### Films that contain phosphorus: ionisation energy and mean nearest-neighbour distance

In this exercise we look at 10 films that contain phosphorus. Their ionisation energy and mean nearest-neighbour distance were calculated with PBEsol, using VASP 6.6.1, and are listed in the table.

| crystal | crystal structure | film | ionisation energy (eV) | mean nearest-neighbour distance (Å) |
|---|---|---|---|---|
| Al2GaP3(11-20) | P3m1 | 9.7 Å | 5.585 | 2.3399 |
| AlGaAsP(11-20) | P3m1 | 5.9 Å | 5.502 | 2.3693 |
| AlGaInP3(010) | Imm2 | 7.9 Å | 5.375 | 2.3734 |
| GaInAsP(11-20) | P3m1 | 6.1 Å | 5.313 | 2.4256 |
| Al4Sb2AsP(010) | Cm | 6.2 Å | 5.213 | 2.4605 |
| AlIn2SbP2(100) | Imm2 | 4.2 Å | 5.124 | 2.4518 |
| GaIn2P3(010) | Imm2 | 6.1 Å | 5.035 | 2.4415 |
| Ga2In3AsP4(010) | Imm2 | 8.1 Å | 5.027 | 2.4373 |
| HgP2(11-20) | P6_3/mmc | 4.9 Å | 4.834 | 2.4928 |
| SrLi4P2(10-10) | R-3m | 6.1 Å | 2.990 | 2.4611 |

Looking at the ionisation energy column, the highest value belongs to Al2GaP3(11-20) (5.585 eV) and the lowest to SrLi4P2(10-10) (2.990 eV). A higher ionisation energy mostly goes with a smaller mean nearest-neighbour distance in this table. Against this tendency, Al4Sb2AsP(010) has a higher ionisation energy than Ga2In3AsP4(010) (5.213 eV against 5.027 eV) and still a larger mean nearest-neighbour distance (2.4605 Å against 2.4373 Å). The 6 crystals that contain gallium have a mean ionisation energy of 5.306 eV. For the others, the mean is 4.540 eV.